# Results table: density, mean nearest-neighbour distance and formation energy of crystals of four elements

Calculated with r2SCAN in VASP 6.6.1, the density, mean nearest-neighbour distance and formation energy of 10 crystals of four elements are collected in the table below. The column for mean atomic mass follows from each formula and is not an output of the calculations.

| crystal | structure | density (g/cm³) | mean nearest-neighbour distance (Å) | mean atomic mass (u) | formation energy (eV/atom) |
|---|---|---|---|---|---|
| K2CaMgF6 | Fm-3m | 2.903 | 2.19 | 25.66 | -3.6609 |
| InGe3H3O6 | R3m | 3.865 | 1.41 | 33.21 | -1.0526 |
| LuScTi2O7 | C2/c | 4.701 | 1.89 | 38.88 | -3.6078 |
| LiAgPbN2 | P-4m2 | 7.659 | 2.26 | 70.00 | 0.5505 |
| Ba3HfSn2S9 | Cmmm | 4.886 | 2.69 | 74.43 | -1.4740 |
| Al3GaTe3Se | Immm | 5.319 | 2.78 | 76.55 | -0.2752 |
| AlGaIn2As4 | R3m | 5.080 | 2.50 | 78.25 | -0.4383 |
| AlIn6Sb2As5 | Cm | 5.398 | 2.63 | 95.29 | -0.3528 |
| PdPt2IrSi4 | Pm | 11.250 | 2.41 | 100.14 | -0.6962 |
| CaHgBiF | P4/nmm | 8.384 | 2.73 | 117.16 | -1.6313 |

Of all entries, PdPt2IrSi4 has the highest density at 11.250 g/cm³, while K2CaMgF6 has the lowest at 2.903 g/cm³. As a general tendency, a higher mean atomic mass goes with a higher density in this table. Against the tendency, AlGaIn2As4 shows a higher mean atomic mass than LiAgPbN2 (78.25 u vs. 70.00 u), while its density is lower (5.080 g/cm³ vs. 7.659 g/cm³). Although the atoms of AlGaIn2As4 are heavier than those of LiAgPbN2, its volume per atom of 25.6 Å³, against 15.2 Å³, makes it the less dense of the two.